Results: density, mean nearest-neighbour distance and density of states near the Fermi level for crystals of space group R-3m that contain antimony

I ran r2SCAN calculations in VASP 6.6.1 for 11 crystals of space group R-3m that contain antimony and collected their density, mean nearest-neighbour distance and density of states near the Fermi level in the table below.

| crystal | density (g/cm³) | mean nearest-neighbour distance (Å) | DOS within 0.2 eV of the Fermi level (states/eV per atom) |
|---|---|---|---|
| Sb | 6.42 | 2.928 | 0.05 |
| SrAg4Sb2 | 7.67 | 2.896 | 0.13 |
| SrHfSb2 | 7.03 | 3.034 | 0.17 |
| NaAu4Sb2 | 10.98 | 2.822 | 0.25 |
| Cd6Sb3As | 6.26 | 2.810 | 0.28 |
| HgSbSe2 | 7.70 | 2.930 | 0.47 |
| GaAlSb2 | 5.96 | 2.861 | 0.53 |
| Ta3Sb2 | 12.31 | 2.866 | 0.54 |
| GaInSb2 | 6.86 | 2.919 | 0.57 |
| AlIn4Sb4As | 6.64 | 2.919 | 0.58 |
| GaIn4Sb4As | 6.90 | 2.920 | 0.58 |

Sb and GaIn4Sb4As have nearly the same mean nearest-neighbour distance (2.928 Å and 2.920 Å) but clearly different densities of states near the Fermi level: 0.05 states/eV per atom and 0.58 states/eV per atom. I see no clear relation between mean nearest-neighbour distance and density of states near the Fermi level in this table. Averaged over the 3 crystals that contain indium, the density of states near the Fermi level is 0.58 states/eV per atom. For the rest it is 0.30 states/eV per atom.